Calculated outward shift of the neighbours and maximum gap near the Fermi level of point defects in crystals that contain tungsten

We look at 11 point defects in crystals that contain tungsten in this table. The columns hold the outward shift of the neighbours and maximum gap near the Fermi level. Every value was calculated with VASP using rev-vdW-DF2.

```json
[
  {"crystal": "W3MoSe8", "crystal structure": "Pmm2", "defect": "Se vacancy (site 3 of 4), cell of 23 atoms", "mean outward shift of neighbours (Å)": -0.1, "max. gap near the Fermi level (eV)": 0.580},
  {"crystal": "W2Te3Se", "crystal structure": "P3m1", "defect": "Te-on-Se antisite, cell of 24 atoms", "mean outward shift of neighbours (Å)": 0.1, "max. gap near the Fermi level (eV)": 0.736},
  {"crystal": "WMo3S8", "crystal structure": "Pmm2", "defect": "W-on-Mo antisite (site 2 of 3), cell of 24 atoms", "mean outward shift of neighbours (Å)": 0.0, "max. gap near the Fermi level (eV)": 0.845},
  {"crystal": "WMoSe3S", "crystal structure": "P3m1", "defect": "Se vacancy (site 2 of 3), cell of 23 atoms", "mean outward shift of neighbours (Å)": -0.1, "max. gap near the Fermi level (eV)": 0.619},
  {"crystal": "HfWS4", "crystal structure": "P-6m2", "defect": "Hf vacancy, cell of 23 atoms", "mean outward shift of neighbours (Å)": 0.0, "max. gap near the Fermi level (eV)": 0.310},
  {"crystal": "WMoTeSe3", "crystal structure": "P3m1", "defect": "Se-on-Mo antisite, cell of 24 atoms", "mean outward shift of neighbours (Å)": 0.1, "max. gap near the Fermi level (eV)": 0.335},
  {"crystal": "W4Te3Se5", "crystal structure": "Pm", "defect": "W-on-Te antisite (site 2 of 3), cell of 24 atoms", "mean outward shift of neighbours (Å)": -0.2, "max. gap near the Fermi level (eV)": 0.291},
  {"crystal": "WMoSe2S2", "crystal structure": "P-6m2", "defect": "Se-on-Mo antisite, cell of 24 atoms", "mean outward shift of neighbours (Å)": 0.1, "max. gap near the Fermi level (eV)": 0.207},
  {"crystal": "WMoTe3S", "crystal structure": "P3m1", "defect": "W-on-Te antisite (site 2 of 3), cell of 24 atoms", "mean outward shift of neighbours (Å)": -0.2, "max. gap near the Fermi level (eV)": 0.278},
  {"crystal": "WMo3Te3Se5", "crystal structure": "P3m1", "defect": "Se-on-Te antisite (site 1 of 3), cell of 36 atoms", "mean outward shift of neighbours (Å)": -0.1, "max. gap near the Fermi level (eV)": 0.452},
  {"crystal": "WSeS", "crystal structure": "P-6m2", "defect": "Se vacancy, cell of 23 atoms", "mean outward shift of neighbours (Å)": -0.1, "max. gap near the Fermi level (eV)": 0.721}
]
```

Start with the extremes. The W-on-Mo antisite in WMo3S8 has the largest maximum gap near the Fermi level in the table, at 0.845 eV. The Se-on-Mo antisite in WMoSe2S2 has the smallest, at 0.207 eV. In this table, knowing the outward shift of the neighbours of a crystal tells you little about its maximum gap near the Fermi level. The two are not clearly linked.